Below are the lattice parameter a, transverse speed of sound and Young's modulus of 9 crystals of space group Pmn2_1 that contain silicon. They were calculated, not measured. The method was MACE-MPA-0, and the program was MACE. The mean atomic mass depends only on the formula. It is not an output of the calculations.

| crystal | a (Å) | transverse speed of sound (km/s) | mean atomic mass (u) | Young's modulus (GPa) |
|---|---|---|---|---|
| MoSiGe | 3.356 | 4.068 | 65.6 | 295.8 |
| TiVCo2Si2 | 3.655 | 3.840 | 45.5 | 229.3 |
| NiPdSi2 | 3.301 | 3.127 | 55.3 | 175.4 |
| CoPtSi2 | 3.492 | 3.003 | 77.5 | 224.3 |
| Ni2SiGe | 3.333 | 3.002 | 54.5 | 166.6 |
| ZrIr2MoSi2 | 3.871 | 2.910 | 104.6 | 255.7 |
| PdIrSi2 | 3.491 | 2.765 | 88.7 | 201.3 |
| Pd2SiGe | 3.397 | 2.415 | 78.4 | 129.7 |
| Pt2SiGe | 3.642 | 2.052 | 122.7 | 146.0 |

Where the mean atomic mass is higher, the transverse speed of sound is mostly lower. MoSiGe and Ni2SiGe go against this tendency. MoSiGe has the higher mean atomic mass, 65.6 u against 54.5 u. Yet its transverse speed of sound is higher, 4.068 km/s against 3.002 km/s. The series Ni2SiGe 3.002 km/s, Pd2SiGe 2.415 km/s, Pt2SiGe 2.052 km/s differs in one element only. That element moves down its group, and the transverse speed of sound drops with each step. The transverse speed of sound ranges from 2.052 km/s for Pt2SiGe to 4.068 km/s for MoSiGe.